### Ionisation energy, band gap and electron affinity of films that contain magnesium

We ran PBE calculations in GPAW on 9 films that contain magnesium, and what you see in the table are the resulting ionisation energy, band gap and electron affinity.

| crystal | crystal structure | film | ionisation energy (eV) | band gap (eV) | electron affinity (eV) |
|---|---|---|---|---|---|
| MgCdSe2(11-20) | P3m1 | 8.6 Å | 6.07 | 2.06 | 4.010 |
| Mg3Si3Se2O7(001) | – | 7 Å, Se at the surface | 4.90 | 1.04 | 3.863 |
| Mg3CdO4(010) | C2/m | 6.2 Å | 4.72 | 0.98 | 3.733 |
| MgSnPb4S6(110) | P2/m | 7.2 Å | 5.07 | 1.41 | 3.666 |
| Mg2ZnCdS4(11-20) | P3m1 | 4.0 Å | 6.45 | 3.02 | 3.438 |
| MgZn2SeS2(11-20) | P3m1 | 4.0 Å | 6.14 | 2.75 | 3.390 |
| CaMg2BiAs(11-20) | – | 10 Å, As at the surface | 3.89 | 0.68 | 3.215 |
| Mg2HF3(100) | – | 9 Å, H at the surface | 6.53 | 4.44 | 2.090 |
| MgO(001) | rock salt | 4.2 Å | 5.27 | 3.31 | 1.960 |

If you sort by band gap, you'll see that the ionisation energy mostly goes up along with it, so a larger band gap tends to come with a higher ionisation energy. Not every crystal fits, though. MgO(001) has a band gap of 3.31 eV against 2.75 eV for MgZn2SeS2(11-20), but its ionisation energy, at 5.27 eV, is lower than the 6.14 eV of MgZn2SeS2(11-20). The ionisation energy spans from 3.89 eV for CaMg2BiAs(11-20) up to 6.53 eV for Mg2HF3(100).